# Crystals of space group P4/nmm: bulk modulus and elastic constant C33

For each of 13 crystals of space group P4/nmm, the table gives bulk modulus and elastic constant C33. Values are results of PBEsol calculations carried out with Quantum ESPRESSO 7.5.

| crystal | bulk modulus (GPa) | C33 (GPa) |
|---|---|---|
| RbLiO | 10 | 0.9 |
| BaIF | 34 | 34.9 |
| Na2ScH4ClO4 | 30 | 37.9 |
| BaBrF | 43 | 55.1 |
| NaAlSi | 42 | 65.3 |
| BaClF | 48 | 67.3 |
| SrZnPF | 66 | 92.3 |
| LiBeP | 65 | 117.3 |
| TiAg | 124 | 167.0 |
| WO3 | 184 | 230.8 |
| ScInN2 | 195 | 316.9 |
| YScN2 | 183 | 372.0 |
| TaMoN | 330 | 566.3 |

Of the crystals listed, TaMoN has the highest bulk modulus, at 330 GPa, and RbLiO the lowest, at 10 GPa. The bulk modulus and the elastic constant C33 broadly rise together: a higher bulk modulus usually comes with a higher elastic constant C33.

BaIF and Na2ScH4ClO4 do not follow this tendency. BaIF has the higher bulk modulus (34 GPa against 30 GPa), but its elastic constant C33 (34.9 GPa) is lower than that of Na2ScH4ClO4 (37.9 GPa). The mean bulk modulus is 236 GPa over the 3 crystals that contain nitrogen and 65 GPa over all other entries.